## Crystals that contain caesium and their calculated shear modulus, Poisson's ratio and bulk modulus

This table contains the shear modulus, Poisson's ratio and bulk modulus of 14 crystals that contain caesium. All values were obtained from calculations with PBEsol in GPAW 26.7.0.

| crystal | structure | shear modulus (GPa) | Poisson's ratio | bulk modulus (GPa) |
|---|---|---|---|---|
| CsAlO2 | Fd-3m | 45.8 | 0.298 | 97.9 |
| CsBi | P4/mmm | 20.1 | 0.184 | 25.0 |
| CsGaCl3 | cubic perovskite | 16.9 | 0.298 | 36.1 |
| CsRbCd2Br6 | Fm-3m | 13.2 | 0.307 | 29.8 |
| Cs2NaYCl6 | Fm-3m | 11.7 | 0.269 | 21.4 |
| CsSnI2Cl | Pmmm | 7.4 | 0.327 | 18.8 |
| Cs2WI6 | Fm-3m | 6.6 | 0.284 | 13.2 |
| Cs4HgP2 | R-3m | 6.4 | 0.305 | 14.3 |
| Cs2SnBr6 | Fm-3m | 6.2 | 0.266 | 11.1 |
| CsCuICl | P4/mmm | 5.8 | 0.332 | 15.2 |
| Cs3Bi | Fm-3m | 5.0 | 0.293 | 10.5 |
| Cs4I3Br | Pm-3m | 4.7 | 0.306 | 10.5 |
| CsRbZn2Br6 | P-6m2 | 4.6 | 0.369 | 16.1 |
| Cs2Mg2I3Br3 | P-6m2 | 3.5 | 0.373 | 12.7 |

On the whole, the shear modulus is higher where the bulk modulus is higher. The tendency does not hold for CsRbZn2Br6 and Cs2SnBr6. The bulk modulus is 16.1 GPa for CsRbZn2Br6 and 11.1 GPa for Cs2SnBr6, but the shear modulus of CsRbZn2Br6, 4.6 GPa, is lower than the 6.2 GPa of Cs2SnBr6. A further exception is found for Cs2Mg2I3Br3 and Cs3Bi. Although Cs2Mg2I3Br3 has the higher bulk modulus (12.7 GPa against 10.5 GPa), its shear modulus of 3.5 GPa is lower than that of Cs3Bi, which is 5.0 GPa. It should be borne in mind that these calculations cannot show whether every crystal considered here can be made. Some are known only as hypothetical structures.